# Table of minimum direct gaps for crystals that contain oxygen

We calculate the minimum direct gaps of 8 crystals that contain oxygen with LDA in VASP 6.6.1, and the table below gives the results. The crystal structures come from an earlier relaxation with PBE. We take the mean atomic mass from the formula, not from the calculations.

| crystal | structure | mean atomic mass (u) | minimum direct gap (eV) |
|---|---|---|---|
| LiTaO3 | R-3 | 47.18 | 4.4 |
| Zr2N2O | P1 | 45.29 | 1.9 |
| Zn2GeO4 | spinel | 38.20 | 1.1 |
| LaNbO4 | I4_1/a | 49.30 | 4.1 |
| Ba2LiReO6 | Fm-3m | 56.38 | 1.9 |
| ScPb2SbO6 | Fm-3m | 67.71 | 2.5 |
| InCuO2 | P6_3/mmc | 52.59 | 0.5 |
| ScNbPb2O6 | Pmm2 | 64.83 | 2.3 |

Sorting by mean atomic mass leaves the minimum direct gap without a clear pattern. The minimum direct gap is largest for LiTaO3, at 4.4 eV, and smallest for InCuO2, at 0.5 eV.